## Comparing crystals that contain phosphorus by bulk modulus and mean nearest-neighbour distance

For 9 crystals that contain phosphorus we calculated the bulk modulus and mean nearest-neighbour distance with SevenNet-0 in SevenNet, and the results are in the table below. The mean atomic mass is simply derived from the formula, so it does not depend on the calculations.

```json
[
  {"crystal": "Ta3AsP2", "structure": "Imm2", "mean atomic mass (u)": 113.3, "bulk modulus (GPa)": 178.02, "mean nearest-neighbour distance (Å)": 2.53},
  {"crystal": "Ta2AsP", "structure": "Imm2", "mean atomic mass (u)": 116.9, "bulk modulus (GPa)": 176.00, "mean nearest-neighbour distance (Å)": 2.56},
  {"crystal": "Li2TaPO6", "structure": "R3", "mean atomic mass (u)": 32.2, "bulk modulus (GPa)": 173.61, "mean nearest-neighbour distance (Å)": 1.80},
  {"crystal": "ZrCoP", "structure": "half-Heusler", "mean atomic mass (u)": 60.4, "bulk modulus (GPa)": 165.76, "mean nearest-neighbour distance (Å)": 2.48},
  {"crystal": "Al4AsP3", "structure": "R-3m", "mean atomic mass (u)": 34.5, "bulk modulus (GPa)": 114.08, "mean nearest-neighbour distance (Å)": 2.54},
  {"crystal": "Al4As3P", "structure": "Cm", "mean atomic mass (u)": 45.5, "bulk modulus (GPa)": 76.62, "mean nearest-neighbour distance (Å)": 2.43},
  {"crystal": "AlInP2", "structure": "P-4m2", "mean atomic mass (u)": 50.9, "bulk modulus (GPa)": 71.13, "mean nearest-neighbour distance (Å)": 2.44},
  {"crystal": "GaIn3As2P2", "structure": "Fmm2", "mean atomic mass (u)": 78.2, "bulk modulus (GPa)": 53.25, "mean nearest-neighbour distance (Å)": 2.50},
  {"crystal": "Ga3InSb2AsP", "structure": "Cm", "mean atomic mass (u)": 84.2, "bulk modulus (GPa)": 45.08, "mean nearest-neighbour distance (Å)": 2.52}
]
```

There is no clear pattern linking the bulk modulus to the mean nearest-neighbour distance in this table. The highest bulk modulus in the table belongs to Ta3AsP2 (178.02 GPa), the lowest bulk modulus to Ga3InSb2AsP (45.08 GPa). The mean nearest-neighbour distance hardly differs between Ta3AsP2 (2.53 Å) and Al4AsP3 (2.54 Å). The bulk modulus does, though: 178.02 GPa for Ta3AsP2, 114.08 GPa for Al4AsP3.